## Band gap, effective electron mass and effective hole mass of crystals of four elements from calculation

For this numerical experiment the band gap, effective electron mass and effective hole mass of 6 crystals of four elements were calculated with r2SCAN, using VASP, and the results are collected in the following table. As a preliminary step, the crystal structures had been relaxed with PBE, and these structures were then used unchanged. Unlike the other columns, the mean atomic mass was not calculated but derived from the formula of each crystal.

| crystal | mean atomic mass (u) | band gap (eV) | electron mass (mₑ) | hole mass (mₑ) |
|---|---|---|---|---|
| Al3In3WO12 (R3) | 42.17 | 3.209 | 0.4 | 6.022 |
| LuScSi2O7 (C2) | 35.28 | 5.234 | 2.2 | 3.140 |
| Na2TaNbO6 (P4/m) | 41.58 | 2.333 | 0.5 | 1.639 |
| CdSi2PbO7 (C2) | 44.34 | 1.416 | 0.4 | 1.616 |
| Sc2GaInO6 (R3) | 37.04 | 3.721 | 0.4 | 1.504 |
| Al2GaB2N5 (R3m) | 21.53 | 3.400 | 0.4 | 0.654 |

The band gap spans a range from 1.416 eV for CdSi2PbO7 up to 5.234 eV for LuScSi2O7. A general tendency emerges from the data, in that a lower mean atomic mass is usually found in crystals with a larger band gap. One pair that departs from this trend is Al3In3WO12 and Na2TaNbO6. Although the band gap of Al3In3WO12 is larger (3.209 eV compared with 2.333 eV), its mean atomic mass of 42.17 u is higher than the 41.58 u found for Na2TaNbO6.